### Young's modulus, elastic constant C12 and elastic constant C44 for a set of crystals that contain cadmium

The Young's modulus, elastic constant C12 and elastic constant C44 given here for 12 crystals that contain cadmium came from MACE-MPA-0 calculations run in MACE.

| crystal | structure | Young's modulus (GPa) | C12 (GPa) | C44 (GPa) |
|---|---|---|---|---|
| Cd2As2O7 | Fd-3m | 227.30 | 122.5 | 90.9 |
| Mg3CdO4 | Pm-3m | 198.51 | 99.2 | 91.0 |
| ZnGa4CdO8 | F-43m | 160.19 | 135.1 | 87.6 |
| MnCdSn2O6 | R3 | 127.96 | 129.7 | 33.7 |
| CdPbS2 | P4/mmm | 65.92 | 44.6 | 19.7 |
| Zn5CdSe4S2 | R3 | 63.27 | 44.0 | 20.8 |
| BaAlCdSi2 | P3m1 | 54.87 | 25.9 | 19.7 |
| BeCdPb2As4 | I-42m | 45.42 | 51.1 | 22.4 |
| CaLa2CdAg4 | P4/mmm | 38.80 | 35.1 | 12.1 |
| Cd2PI | R-3m | 35.94 | 35.9 | 8.9 |
| CdSnSb2 | I-42d | 31.68 | 35.8 | 15.7 |
| Li6ZnCd | R-3m | 24.33 | 9.8 | 8.7 |

Of all entries, Cd2As2O7 had the highest Young's modulus, at 227.30 GPa, and Li6ZnCd the lowest, at 24.33 GPa. In most pairs of crystals, the one with the higher Young's modulus also had the higher elastic constant C44. CdPbS2 and BeCdPb2As4 did not fit this. The Young's modulus of CdPbS2 was higher (65.92 GPa against 45.42 GPa), but its elastic constant C44, 19.7 GPa, was lower than the 22.4 GPa of BeCdPb2As4. Averaged over the 4 crystals that contain oxygen, the Young's modulus was 178.49 GPa. For the remaining crystals the mean was 45.03 GPa.

Calculations of this kind do not show whether a crystal can be made, and some of the crystals here exist only on paper.